VASP calculations at the M11-L level gave the band gaps of 6 crystals that contain oxygen shown in the table. The calculations used crystal structures relaxed with HSE06. The column of mean atomic mass is derived from the formula of each crystal rather than calculated.

| crystal | mean atomic mass (u) | band gap (eV) |
|---|---|---|
| SiO2 (C222_1) | 20.03 | 4.707 |
| LaAgO2 (R-3m) | 69.69 | 3.091 |
| LaGa2Ag3O6 (C2/m) | 58.16 | 1.363 |
| Ta2O5 (C2/m) | 63.13 | 3.729 |
| GaAgO2 (R-3m) | 52.40 | 1.054 |
| Ge2Bi2O7 (Fd-3m) | 61.38 | 2.246 |

A clear trend of the mean atomic mass with the band gap is not found for these crystals. The band gap ranges from 1.054 eV for GaAgO2 to 4.707 eV for SiO2.